The table lists the mean nearest-neighbour distance, density and formation energy of 16 crystals of space group C2/m. All values were calculated with PBE in the unnamed plane-wave code.

| crystal | mean nearest-neighbour distance (Å) | density (g/cm³) | formation energy (eV/atom) |
|---|---|---|---|
| TiZnO3 | 1.94 | 4.584 | −2.333 |
| YSc5N6 | 2.26 | 4.572 | −1.832 |
| YSc2N3 | 2.29 | 4.856 | −1.782 |
| Zr8CN7 | 2.30 | 7.118 | −1.648 |
| Sc4GaN5 | 2.22 | 4.747 | −1.479 |
| Y2Sc3InN6 | 2.28 | 5.510 | −1.410 |
| NaLi3H8Cl4O4 | 1.46 | 1.727 | −1.363 |
| Zr2Nb4C3 | 2.21 | 7.239 | −0.552 |
| Nb3Al8 | 2.72 | 4.601 | −0.344 |
| Al5GaAs6 | 2.65 | 4.814 | −0.196 |
| Ge2SnTe3 | 3.03 | 6.163 | −0.136 |
| TiTa2CrW2 | 2.70 | 13.957 | −0.062 |
| HfTi2 | 2.92 | 7.926 | 0.030 |
| HfTa2CrW2 | 2.73 | 15.303 | 0.096 |
| ZrTa2CrW2 | 2.73 | 13.841 | 0.144 |
| Ni2AgAu | 2.69 | 12.060 | 0.214 |

Crystals with a higher formation energy mostly have a higher density as well. Nb3Al8 and Zr8CN7 break the tendency. With −0.344 eV/atom, the formation energy of Nb3Al8 is higher than the −1.648 eV/atom of Zr8CN7. Its density, 4.601 g/cm³, is lower than the 7.118 g/cm³ of Zr8CN7. Averaged over the 3 crystals that contain chromium, the density is 14.367 g/cm³. Averaged over the others, it is 5.840 g/cm³.